**Results for crystals of space group P3m1: product of resistivity and mean free path and basal-plane Drude plasma energy**

This page collects calculated product of resistivity and mean free path and basal-plane Drude plasma energy for 13 crystals of space group P3m1. The calculations used PBEsol as implemented in VASP. The column for mean atomic mass is taken from the formula of each crystal rather than calculated.

```
crystal    mean atomic mass (u)  resistivity × mean free path (×10⁻¹⁶ Ω m²)  basal-plane Drude plasma energy (eV)
TiTa2VC2                     81                                        14.4                                  3.07
TaAlN2                       59                                        13.3                                  3.55
WMoGe                       117                                        12.5                                  4.31
TaWN2                        98                                         9.4                                  4.38
AlRu                         64                                        13.0                                  4.51
TaRuCN                       77                                        11.5                                  4.53
Ni3PtSiGe                    79                                         9.4                                  5.53
Al2NiCu                      44                                         9.5                                  5.83
CoRh                         81                                         6.2                                  6.61
NiAuSnBi                    146                                        10.9                                  6.68
Al2CuIr                      77                                         9.0                                  6.72
InCuAuSn                    124                                        10.5                                  7.80
AgAu                        152                                         9.0                                  8.89
```

Across the table the product of resistivity and mean free path ranges from 6.2 ×10⁻¹⁶ Ω m² for CoRh to 14.4 ×10⁻¹⁶ Ω m² for TiTa2VC2. The product of resistivity and mean free path mostly runs against the basal-plane Drude plasma energy. A crystal whose basal-plane Drude plasma energy is higher usually has a smaller product of resistivity and mean free path. NiAuSnBi goes against this tendency. Its basal-plane Drude plasma energy is higher than that of TaWN2 (6.68 eV against 4.38 eV), yet its product of resistivity and mean free path is larger (10.9 ×10⁻¹⁶ Ω m² against 9.4 ×10⁻¹⁶ Ω m²). CoRh and NiAuSnBi are almost equal in basal-plane Drude plasma energy, 6.61 eV and 6.68 eV, while the product of resistivity and mean free path is 6.2 ×10⁻¹⁶ Ω m² for CoRh and 10.9 ×10⁻¹⁶ Ω m² for NiAuSnBi. The 4 crystals that contain tantalum have a mean product of resistivity and mean free path of 12.2 ×10⁻¹⁶ Ω m², the others one of 10.0 ×10⁻¹⁶ Ω m².